Crystals of space group Pnma: effective electron mass and minimum direct gap

Listed here are 10 crystals of space group Pnma with their effective electron mass and minimum direct gap. I obtained every value from PBE calculations run in CP2K 2026.2. Structural relaxation was done separately, with PBEsol, before these runs.

```
crystal  electron mass (mₑ)  minimum direct gap (eV)
Al2SnO5               0.365                     2.74
PbZrO3                0.379                     2.62
AlHO2                 0.399                     6.03
YHO2                  0.500                     5.07
Sc2SnO5               0.615                     3.21
SrZrO3                0.660                     3.82
LaScS3                0.679                     1.73
MgZrO3                1.040                     4.13
ZrGeO3                1.255                     2.23
SbF3                  3.247                     4.95
```

At the top end of minimum direct gap is AlHO2 with 6.03 eV. At the bottom end is LaScS3 with 1.73 eV. There is no evident tendency linking effective electron mass and minimum direct gap among these entries.